## Computed density and mean nearest-neighbour distance for crystals that contain tantalum

The table below lists density and mean nearest-neighbour distance for 12 crystals that contain tantalum, calculated with PET-OMat-S in UPET 0.3.1. Unlike the other columns, mean atomic mass follows from the formula and was not calculated.

| crystal | mean atomic mass (u) | density (g/cm³) | mean nearest-neighbour distance (Å) |
|---|---|---|---|
| TaAsP (C2/m) | 95.6 | 9.123 | 2.568 |
| TaCu5RhMo (Cm) | 87.2 | 10.738 | 2.568 |
| Ta2AlIr (Pmmm) | 145.3 | 14.805 | 2.767 |
| TaNbIrRu5 (Pmm2) | 121.4 | 13.565 | 2.754 |
| TaW2Ge6 (C222) | 109.4 | 11.507 | 2.654 |
| Hf5Ta3Si8 (Pmm2) | 103.7 | 10.053 | 2.659 |
| TaWN2 (P-6) | 98.2 | 14.499 | 2.064 |
| TaAl2SbO8 (Cm) | 40.4 | 5.531 | 1.877 |
| TaCu3Te2S2 (Cmm2) | 86.4 | 6.000 | 2.411 |
| TaV2WC4 (C2/m) | 64.3 | 10.681 | 2.121 |
| ZrTa2W2C5 (Imm2) | 88.1 | 13.044 | 2.214 |
| Li2TaNbO6 (Fm-3m) | 38.4 | 5.077 | 2.147 |

Mean nearest-neighbour distance tends to follow mean atomic mass: the entries with a higher mean atomic mass mostly show a larger mean nearest-neighbour distance. Compare TaWN2 with TaCu3Te2S2: mean atomic mass 98.2 u against 86.4 u, so TaWN2 has the higher mean atomic mass. Its mean nearest-neighbour distance, 2.064 Å, is still smaller than the 2.411 Å of TaCu3Te2S2. The mean nearest-neighbour distance of Ta2AlIr is the largest in the set (2.767 Å), and that of TaAl2SbO8 is the smallest (1.877 Å).